Calculated values of maximum zone-centre phonon frequency without LO shift, volume per atom and formation energy for crystals that contain tellurium

The following table reports calculated maximum zone-centre phonon frequency without LO shift, volume per atom and formation energy for 7 crystals that contain tellurium, obtained with PBE in VASP.

| crystal | structure | max. phonon at Γ, no LO shift (cm⁻¹) | volume per atom (Å³) | formation energy (eV/atom) |
|---|---|---|---|---|
| CdPb2Te3 | P-3m1 | 113.2 | 33.1 | -0.3613 |
| Pb2TeSe | P3m1 | 114.0 | 41.1 | -0.3802 |
| Hg4Te3Se | P-43m | 136.2 | 35.3 | -0.1669 |
| AgInTe2 | I-42d | 154.5 | 35.0 | -0.2911 |
| Zn2Cd2TeSe3 | Fmm2 | 188.6 | 28.0 | -0.5914 |
| GaInTeSe | Ima2 | 244.3 | 29.2 | -0.3879 |
| CsKTeCl6 | F-43m | 274.1 | 33.2 | -1.3110 |

Values of the maximum zone-centre phonon frequency without LO shift span the interval between 113.2 cm⁻¹, found for CdPb2Te3, and 274.1 cm⁻¹, found for CsKTeCl6. A higher maximum zone-centre phonon frequency without LO shift is, for most of the crystals, accompanied by a lower formation energy. For Hg4Te3Se and CdPb2Te3 the trend is reversed: Hg4Te3Se has the higher maximum zone-centre phonon frequency without LO shift of the two (136.2 cm⁻¹ against 113.2 cm⁻¹), while its formation energy is higher (-0.1669 eV/atom against -0.3613 eV/atom).

Calculations of this kind do not show whether all of these crystals can be made, and some of them exist only on paper.